## Crystals of three elements: calculated transverse speed of sound, shear modulus and effective hole mass

Here we look at 14 crystals of three elements. Their transverse speed of sound, shear modulus and effective hole mass, given in the table, come from calculations with PBEsol carried out in Quantum ESPRESSO. The mean atomic mass is simply obtained from the formula of each crystal, not from the calculations.

| crystal | structure | mean atomic mass (u) | transverse speed of sound (km/s) | shear modulus (GPa) | hole mass (mₑ) |
|---|---|---|---|---|---|
| SiGeO4 | Cmmm | 27.5 | 5.61 | 166.1 | 1.26 |
| AlBP2 | P3m1 | 24.9 | 5.23 | 72.0 | 0.41 |
| ZnSiN2 | R3m | 30.4 | 4.38 | 93.0 | 0.58 |
| MgGeO2 | R-3m | 32.2 | 3.64 | 63.0 | 0.50 |
| Zn2SeS | P3m1 | 60.4 | 2.51 | 30.6 | 0.34 |
| MgZn5Te6 | P3m1 | 93.1 | 1.96 | 20.6 | 0.24 |
| CdPb3F8 | Pm-3m | 73.8 | 1.80 | 25.1 | 2.30 |
| Cd2SeS | P3m1 | 84.0 | 1.74 | 15.9 | 0.22 |
| CdPb2Se3 | P-3m1 | 127.3 | 1.72 | 24.0 | 0.32 |
| YAgSe2 | P3m1 | 88.7 | 1.63 | 15.5 | 0.40 |
| Cs3KH4 | Pm-3m | 55.2 | 1.58 | 7.9 | 0.58 |
| Cs2BrCl | Heusler | 95.3 | 1.44 | 9.2 | 1.15 |
| CsPbI3 | cubic perovskite | 144.2 | 1.23 | 7.4 | 0.11 |
| CuAg3I4 | P-43m | 111.8 | 1.18 | 8.2 | 0.38 |

As a rule, though not without exceptions, a higher shear modulus goes together with a higher transverse speed of sound in this table. One exception is ZnSiN2 compared with AlBP2. Its shear modulus of 93.0 GPa exceeds the 72.0 GPa of AlBP2, while its transverse speed of sound of 4.38 km/s is lower than the 5.23 km/s of AlBP2.